Crystals of space group I4/mcm that contain selenium, with calculated band gap and lattice parameter a

Calculated data: band gap and lattice parameter a of 11 crystals of space group I4/mcm that contain selenium. Method: r2SCAN. Program: GPAW.

| crystal | band gap (eV) | a (Å) |
|---|---|---|
| InTlSe2 | 0.971 | 8.16 |
| ScTlSe2 | 1.589 | 8.13 |
| GaHgSe2 | 0.000 | 8.04 |
| InSe | 0.179 | 8.12 |
| GaTlSe2 | 0.804 | 8.12 |
| NaGaSe2 | 2.085 | 7.61 |
| InAuSe2 | 0.000 | 7.53 |
| LiInSe2 | 1.789 | 7.53 |
| InAgSe2 | 0.224 | 7.54 |
| CdPbSe2 | 0.274 | 7.56 |
| YTlSe2 | 1.608 | 8.01 |

Split the table by whether the crystals contain thallium. The 4 that do have a mean lattice parameter a of 8.11 Å. The others average 7.70 Å. There is no clear link between band gap and lattice parameter a here.